# Films that contain oxygen: computed minimum direct gap, ionisation energy and electron affinity

vdW-DF-cx calculations with SIESTA 5.4.2 were performed for 10 films that contain oxygen, and the resulting minimum direct gap, ionisation energy and electron affinity are given in the table. All calculations were carried out on structures previously relaxed with PBEsol.

```
crystal          crystal structure    film  minimum direct gap (eV)  ionisation energy (eV)  electron affinity (eV)
Ba2ZrO4(001)                I4/mmm  13.4 Å                      3.1                   3.292                   0.383
ZrO2(010)                   P2_1/c   7.8 Å                      2.3                   3.561                   1.257
La2O3(001)                   P-3m1   6.0 Å                      4.2                   5.505                   1.429
ZrHfO4(110)                 I4_1/a   3.6 Å                      3.7                   6.011                   2.367
ZrGeO4(001)                 I4_1/a   7.9 Å                      3.9                   7.374                   3.512
HfTiO4(010)               P2_12_12   5.1 Å                      3.0                   6.599                   3.607
In2Ag3BiO6(010)               C2/m   5.1 Å                      1.2                   4.832                   3.675
MgZnO2(010)                   C2/m   4.5 Å                      0.3                   4.043                   3.811
Ge2N2O(110)                 Cmc2_1  19.7 Å                      2.2                   6.561                   4.504
CdSnO3(0001)                   R-3  10.0 Å                      1.7                   6.390                   4.691
```

- Among the crystals listed, La2O3(001) exhibits the largest minimum direct gap, at 4.2 eV, while MgZnO2(010) exhibits the smallest, at 0.3 eV.
- A broad inverse correlation between minimum direct gap and electron affinity is observed, with a larger minimum direct gap mostly going together with a smaller electron affinity.
- An exception is provided by ZrGeO4(001) and ZrO2(010): ZrGeO4(001) has the larger minimum direct gap (3.9 eV against 2.3 eV), yet its electron affinity is larger (3.512 eV against 1.257 eV).
- When the crystals are divided according to whether they contain zirconium, mean minimum direct gaps of 3.2 eV (for the 4 that do) and 2.1 eV (for the others) are obtained.